Calculated electron affinity and ionisation energy for films that contain silicon

For 9 films that contain silicon I have put together the electron affinity and ionisation energy below. None of these numbers are measured. They come from RPBE calculations run in SIESTA 5.4.2. The crystal structures themselves had been relaxed beforehand with a different method, PBEsol.

| crystal | crystal structure | film | electron affinity (eV) | ionisation energy (eV) |
|---|---|---|---|---|
| SiO2(001) | rutile | 4.0 Å | 4.95 | 6.832 |
| Si3N4(0001) | P6_3/m | 4.4 Å | 4.46 | 5.690 |
| Si2GeC(010) | Cm | 6.8 Å | 4.48 | 4.809 |
| SiC(010) | Cm | 5.8 Å | 4.50 | 4.603 |
| Si2Ge3Sn(100) | I-4m2 | 4.0 Å, H-capped | 2.98 | 4.560 |
| Si3Ge2(100) | C2/m | 9.8 Å, H-capped | 3.36 | 4.478 |
| CoMoSi(110) | half-Heusler | 7.8 Å | 4.36 | 4.392 |
| ZnSiN2(11-20) | R-3m | 7.1 Å | 3.75 | 4.142 |
| Sr2Si(010) | Pnma | 10.2 Å | 1.00 | 1.493 |

As a rough guide, the crystals whose ionisation energy is higher are mostly also the ones whose electron affinity is larger. The tendency does not hold for Si3N4(0001) and SiC(010). Although Si3N4(0001) has a higher ionisation energy (5.690 eV against 4.603 eV), its electron affinity (4.46 eV) is smaller than that of SiC(010) (4.50 eV). The ionisation energy is highest for SiO2(001) (6.832 eV) and lowest for Sr2Si(010) (1.493 eV).